VASP calculations with LAK gave the maximum gap near the Fermi level and maximum atomic spin moment of the 9 point defects in crystals that contain oxygen tabulated below. Structures had been relaxed with PBE before these calculations.

| crystal | crystal structure | defect | max. gap near the Fermi level (eV) | max. spin moment of an atom (μB) |
|---|---|---|---|---|
| SrCu2O2 | I4_1/amd | Ag-doped, cell of 30 atoms | 1.56 | 0.126 |
| NaAlO2 | R-3m | Na vacancy, +1.2% biaxial strain in the (0001) plane, cell of 27 atoms | 5.39 | 0.101 |
| ZrHfSi2O8 | I-4m2 | 16.7% B | 4.71 | 0.202 |
| BaLaGaO4 | P2_12_12_1 | Cd-doped, cell of 28 atoms | 3.60 | 0.270 |
| ScBO3 | R-3c | 16.7% N | 1.85 | 0.587 |
| TiFeO3 | R3c | Ge-doped, cell of 40 atoms | 0.47 | 3.719 |
| CaGa4O7 | C2/c | Ga vacancy (site 1 of 2), cell of 23 atoms | 1.50 | 0.738 |
| BaZrO3 | cubic perovskite | V-doped, cell of 40 atoms | 1.78 | 1.029 |
| CsAlO2 | Fd-3m | Hg-doped, cell of 32 atoms | 3.22 | 0.207 |

The maximum gap near the Fermi level is largest for the Na vacancy in NaAlO2 and smallest for Ge-doped TiFeO3, at 5.39 eV and 0.47 eV. Maximum atomic spin moment and maximum gap near the Fermi level tend to run opposite ways: a larger maximum atomic spin moment mostly means a smaller maximum gap near the Fermi level. Against this, Cd-doped BaLaGaO4 has a larger maximum atomic spin moment than Ag-doped SrCu2O2 (0.270 μB against 0.126 μB) but a larger maximum gap near the Fermi level (3.60 eV against 1.56 eV).